This table collects calculated formation energy, density and volume per atom for 10 crystals that contain lead. The calculations were carried out in SIESTA with PW91.

```
crystal             formation energy (eV/atom)  density (g/cm³)  volume per atom (Å³)
Si2SnPb5 (P3m1)                         0.3128            6.821                  36.8
SiSn2Pb5 (R3m)                          0.2638            6.863                  39.4
Si9Pb (I-4m2)                           0.1415            3.399                  22.5
PbSnS2 (Pmm2)                          -0.6292            6.118                  26.5
MgPb2TeSe2 (Imm2)                      -0.7313            6.820                  29.4
Pb2SO5 (C2/m)                          -1.3038            6.619                  16.5
BaAl2PbO6 (P4/mmm)                     -2.2463            6.984                  11.8
ZrTi2Pb3O9 (Pmm2)                      -2.4863            7.575                  13.9
CaTi2PbSO5 (Amm2)                      -2.5979            4.993                  15.1
ZrAl2PbO6 (P4/mmm)                     -2.7087            7.100                  10.5
```

The volume per atom ranges from 10.5 Å³ for ZrAl2PbO6 up to 39.4 Å³ for SiSn2Pb5. Broadly speaking, the formation energy and the volume per atom rise together, though there are some exceptions.

One exception concerns Si9Pb and MgPb2TeSe2. The formation energy is higher for Si9Pb (0.1415 eV/atom) than for MgPb2TeSe2 (-0.7313 eV/atom), while the volume per atom of Si9Pb, at 22.5 Å³, is smaller than that of MgPb2TeSe2, at 29.4 Å³. A further exception is found with BaAl2PbO6 and CaTi2PbSO5. Here BaAl2PbO6 has the higher formation energy (-2.2463 eV/atom against -2.5979 eV/atom), yet its volume per atom is smaller than that of CaTi2PbSO5 (11.8 Å³ against 15.1 Å³). If the table is split into the 5 crystals that contain oxygen and the remainder, the mean volume per atom is 13.6 Å³ for the first group and 30.9 Å³ for the second.